Table of films that contain oxygen: ionisation energy and mean nearest-neighbour distance

This table covers 20 films that contain oxygen. For each, the ionisation energy and mean nearest-neighbour distance were computed with r2SCAN+D4. The unnamed code was used.

```
crystal          crystal structure    film  ionisation energy (eV)  mean nearest-neighbour distance (Å)
Ga2O3(11-20)                   R-3   7.6 Å                   7.977                               1.8351
Sr3Al2O6(101)               I4/mmm   7.4 Å                   4.751                               2.0121
Mg3ZnO4(110)                P4/mmm   6.3 Å                   4.888                               2.0913
Al2Ga2SiO8(001)               C2/m   7.5 Å                   6.857                               1.7845
LaBiTeO2(100)                 I4mm   4.0 Å                   4.591                               2.3473
MgO(110)                 rock salt   9.0 Å                   4.835                               2.0251
ThSiO4(100)               I4_1/amd  10.7 Å                   7.130                               1.7441
Ag2O3(110)                    Fdd2  16.2 Å                   6.338                               1.9808
In2O3(0001)                   R-3c   4.8 Å                   5.649                               2.0244
Li3Al2GaO6(010)               C2/m   8.5 Å                   6.272                               1.8791
SrZnO2(010)                   Pnma   8.3 Å                   4.278                               2.0220
ZnCdO2(110)                 P4/mmm   9.0 Å                   4.650                               2.1598
Th2CeO6(001)                  Immm  11.7 Å                   4.658                               2.3061
LaAlO3(11-20)                 R-3c   5.4 Å                   5.929                               1.9389
SiO2(101)                 P4_12_12  12.3 Å                   8.668                               1.6108
SrCu2O3(100)                  Pmmn   8.0 Å                   4.292                               1.9773
KAg2AsO4(100)                I-42m   5.9 Å                   5.559                               1.9460
ZnHgO2(11-20)                 P3m1   5.1 Å                   6.285                               1.9029
MgZn4O5(100)                  C2/m  17.4 Å                   4.854                               2.0273
Sr3SiO(001)                   Pnma  14.1 Å                   1.785                               2.6406
```

Of all entries, the ionisation energy of SiO2(101) is highest (8.668 eV). That of Sr3SiO(001) is lowest (1.785 eV). On the whole, the ionisation energy is lower in crystals whose mean nearest-neighbour distance is larger. The trend is not without exceptions. One exception is Mg3ZnO4(110) compared with SrCu2O3(100): Mg3ZnO4(110) has the larger mean nearest-neighbour distance of the two (2.0913 Å against 1.9773 Å), yet its ionisation energy is higher (4.888 eV against 4.292 eV). Of these crystals, 4 contain strontium. Their mean ionisation energy is 3.776 eV. For the others, it is 5.946 eV.